We calculated the band gap, density and volume per atom of 7 crystals of space group P6_3/mmc that contain selenium with PBEsol, using VASP 6.6.1, and collected the results in the table below. Mean atomic masses were taken from the formulas rather than calculated.

```
crystal	band gap (eV)	density (g/cm³)	volume per atom (Å³)	mean atomic mass (u)
CsLiSe2	1.0	4.0	30.62	74.4
RbLiSe2	0.9	3.7	27.84	62.6
KLiSe2	0.7	3.3	25.56	51.0
NaLiSe2	0.3	3.6	21.57	47.0
ZnSe	0.0	5.4	22.24	72.2
ScSe	0.0	5.2	19.73	62.0
ScAlSe3	0.0	4.4	23.35	61.8
```

The band gap mostly goes up with the volume per atom. Compare ScAlSe3 and NaLiSe2. The volume per atom is 23.35 Å³ for ScAlSe3 and 21.57 Å³ for NaLiSe2, so ScAlSe3 has the larger volume per atom. Still, its band gap of 0.0 eV is smaller than the 0.3 eV of NaLiSe2. Crystals that contain lithium (4 of them) average 0.7 eV in band gap, against 0.0 eV for the remainder. Going down the group, the band gap rises at each step: NaLiSe2 0.3 eV, KLiSe2 0.7 eV, RbLiSe2 0.9 eV, CsLiSe2 1.0 eV.